A table of volume per atom and density for elemental crystals

The table lists the volume per atom and density of 6 elemental crystals, which I calculated with BLYP in the unnamed plane-wave code.

| crystal | structure | volume per atom (Å³) | density (g/cm³) |
|---|---|---|---|
| Rb | I4/mmm | 95.35 | 1.49 |
| K | fcc | 75.93 | 0.85 |
| Mg | hcp | 23.59 | 1.71 |
| Hf | P6/mmm | 22.94 | 12.92 |
| Mn | diamond | 15.78 | 5.78 |
| Rh | P6/mmm | 15.28 | 11.18 |

Of all entries, Rb shows the largest volume per atom, at 95.35 Å³, while the smallest volume per atom belongs to Rh, at 15.28 Å³. Crystals with a higher density mostly have a smaller volume per atom. Compared with K, Rb has a higher density (1.49 g/cm³ against 0.85 g/cm³) and still a volume per atom that is larger (95.35 Å³ against 75.93 Å³). Rb is denser than K even though it has the larger volume per atom. The reason is that its atoms are heavier on average, 85.5 u against 39.1 u.